## Crystals that contain beryllium: minimum direct gaps

The values in the following table, the minimum direct gaps of 17 crystals that contain beryllium, were obtained from LDA calculations in VASP 6.6.1. Only the mean atomic mass is not a calculated result. It is obtained from the formula.

| crystal | mean atomic mass (u) | minimum direct gap (eV) |
|---|---|---|
| BeCd3Hg3S7 (R3m) | 84 | 0.158 |
| Zn3BeCd4O8 (Pm) | 49 | 0.162 |
| Mg3BeHg3Te7 (R3m) | 113 | 0.233 |
| Mg3BeHg3S7 (R3m) | 65 | 0.536 |
| BeSnAs2 (I-42d) | 69 | 0.766 |
| Be5Pt (F-43m) | 40 | 0.796 |
| Zn3BeCd4Se8 (Pm) | 80 | 0.842 |
| Zn3BeCd4Te8 (Pm) | 105 | 0.976 |
| BeCdTeSe (Pmm2) | 82 | 1.006 |
| LiBeAs (P4/nmm) | 30 | 1.302 |
| BeCl2 (fluorite) | 27 | 1.779 |
| BeCdSeS (P3m1) | 58 | 1.817 |
| BeTeO4 (I-4) | 33 | 2.794 |
| BeSiN2 (I-42d) | 16 | 3.465 |
| Be2C (antifluorite) | 10 | 4.085 |
| BeSeO4 (I-4) | 25 | 4.595 |
| ZnBe5O6 (Cm) | 17 | 4.602 |

Among these crystals, BeCd3Hg3S7 has the smallest minimum direct gap, 0.158 eV, and ZnBe5O6 the largest, 4.602 eV. The mean atomic mass and the minimum direct gap largely run against each other: a higher mean atomic mass usually comes with a smaller minimum direct gap. Zn3BeCd4Te8 and Zn3BeCd4O8 provide a counterexample. The mean atomic mass of Zn3BeCd4Te8 is higher (105 u against 49 u), but the minimum direct gap of Zn3BeCd4Te8 is larger (0.976 eV against 0.162 eV). A mean minimum direct gap of 0.309 eV belongs to the 3 crystals that contain mercury, and one of 2.071 eV to all the others.